Table of energy above the bulk and work function for sheets that contain chlorine

We have now calculated the energy above the bulk and work function for 8 sheets that contain chlorine, using PBE+D3(BJ) in GPAW, and the results are collected in the table.

| crystal | form | energy above the bulk (J/m²) | work function (eV) |
|---|---|---|---|
| VCl3 | single layer | 0.2 | 5.86 |
| YCl | 3 layers | 0.2 | 4.77 |
| TiCl3 | 2 layers | 0.2 | 5.22 |
| YScCl2 | single layer | 0.3 | 4.54 |
| VClO | 2 layers | 0.3 | 5.20 |
| Nb3Cl8 | 2 layers | 0.3 | 4.58 |
| NbBiCl | 3 layers | 0.5 | 3.77 |
| Ca2FeClO3 | 2 layers | 0.5 | 4.67 |

On the whole, the energy above the bulk goes down as the work function goes up, although some crystals may not fit the trend. A case that breaks the pattern is Ca2FeClO3 next to YScCl2. Its work function is larger, 4.67 eV compared with 4.54 eV, and still its energy above the bulk is higher, 0.5 J/m² compared with 0.3 J/m². VCl3 comes out on top for work function with 5.86 eV, while NbBiCl sits at the bottom with 3.77 eV.